The table lists the density of states near the Fermi level, maximum atomic spin moment and formation energy of 9 crystals of space group Fm-3m. The values were calculated with r2SCAN in GPAW 26.7.0.

| crystal | DOS within 0.2 eV of the Fermi level (states/eV per atom) | max. spin moment of an atom (μB) | formation energy (eV/atom) |
|---|---|---|---|
| HfTiF6 | 0.779 | 1.455 | -3.6740 |
| Mg2FeBr6 | 0.441 | 3.730 | -0.7688 |
| Mg2FeCl6 | 0.575 | 3.722 | -1.0615 |
| HfTiBr6 | 0.648 | 1.369 | -1.4700 |
| La2MnAlSe6 | 0.198 | 3.731 | -1.2994 |
| HfFeIr6 | 0.905 | 3.322 | -0.3874 |
| HfTiCl6 | 0.623 | 1.336 | -1.8710 |
| Mg2FeF6 | 0.871 | 3.837 | -2.4419 |
| Ba2NbRuO6 | 0.319 | 0.799 | -2.6745 |

Knowing the density of states near the Fermi level of a crystal in this table says little about its maximum atomic spin moment. The density of states near the Fermi level neither rises nor falls steadily along the series HfTiF6 0.779 states/eV per atom, HfTiCl6 0.623 states/eV per atom, HfTiBr6 0.648 states/eV per atom. The lowest density of states near the Fermi level is found for La2MnAlSe6, with 0.198 states/eV per atom. The highest is found for HfFeIr6, with 0.905 states/eV per atom. Averaged over the 4 crystals that contain hafnium, the density of states near the Fermi level is 0.739 states/eV per atom. Averaged over the others, it is 0.481 states/eV per atom.